A table of density and Debye temperature for crystals of space group Cmmm that contain germanium

Here we look at 8 crystals of space group Cmmm that contain germanium. Their density and Debye temperature, as listed below, are results of calculations with PET-OMat-S, performed in UPET 0.3.1.

```
crystal	density (g/cm³)	elastic Debye temperature (K)
GeTeO4	6.0	508.82
Ge3SnS4	4.5	323.17
Mn3Co2RuGe6	7.6	450.12
Mn3Co2NiGe6	7.4	451.60
MoSiGe	7.5	583.64
Mn3Co2PtGe6	8.3	400.53
HfGeO4	7.7	548.92
VGeO4	5.2	734.67
```

Of the crystals in the table, Mn3Co2PtGe6 has the highest density, 8.3 g/cm³, and Ge3SnS4 has the lowest, 4.5 g/cm³. We find no clear connection between Debye temperature and density among these crystals. If we separate the 3 crystals that contain manganese from the rest, we find an average density of 7.8 g/cm³ for this group and 6.2 g/cm³ for the remaining crystals.